The table below gives the calculated volumes per atom of 7 crystals that contain gold, obtained with PBEsol+D4 in GPAW. The mean atomic mass follows from the formula alone and needs no calculation.

| crystal | structure | volume per atom (Å³) | mean atomic mass (u) |
|---|---|---|---|
| AlAu | CsCl type | 15.8 | 112.0 |
| TiAu | CsCl type | 16.5 | 122.4 |
| TiAu | WC type | 16.4 | 122.4 |
| TiAu | P4/nmm | 16.3 | 122.4 |
| Ag3Au | Cu3Au type | 16.4 | 130.1 |
| CuAu | P4/mmm | 14.2 | 130.3 |
| Au3Pd | Cu3Au type | 16.3 | 174.3 |

TiAu (CsCl type) has the largest volume per atom in the table (16.5 Å³), and CuAu the smallest volume per atom (14.2 Å³). The values give no clear sign that mean atomic mass and volume per atom are connected in this set. Averaged over the 3 crystals that contain titanium, the volume per atom is 16.4 Å³. For the others it is 15.7 Å³.